Calculated band gap, volume per atom and effective hole mass of crystals of space group R3m that contain sulfur

Calculations with LDA, run in SIESTA, supplied the band gap, volume per atom and effective hole mass of the 8 crystals of space group R3m that contain sulfur collected in the table below.

<table>
<tr><th>crystal</th><th>band gap (eV)</th><th>volume per atom (Å³)</th><th>hole mass (mₑ)</th></tr>
<tr><td>B2CS</td><td>0.8</td><td>8.84</td><td>0.40</td></tr>
<tr><td>MgZn3HgS5</td><td>1.1</td><td>20.85</td><td>0.46</td></tr>
<tr><td>Zn2HgS3</td><td>0.8</td><td>20.94</td><td>0.33</td></tr>
<tr><td>Cd2SnPb2S5</td><td>0.5</td><td>22.48</td><td>0.43</td></tr>
<tr><td>Zn2TeS</td><td>0.3</td><td>23.21</td><td>0.19</td></tr>
<tr><td>Cd5Se2S3</td><td>0.7</td><td>25.39</td><td>0.26</td></tr>
<tr><td>Mg5TeSe2S2</td><td>1.3</td><td>25.71</td><td>0.47</td></tr>
<tr><td>ScSb3Te5S</td><td>0.3</td><td>29.10</td><td>0.14</td></tr>
</table>

In most cases, the crystals with the larger effective hole mass are also the ones with the larger band gap. The comparison between Cd2SnPb2S5 and Zn2HgS3 breaks the pattern. The effective hole mass is 0.43 mₑ for Cd2SnPb2S5 and 0.33 mₑ for Zn2HgS3, but the band gap of Cd2SnPb2S5, 0.5 eV, is smaller than the 0.8 eV found for Zn2HgS3.

It is common for LDA to give band gaps that are smaller than measured values.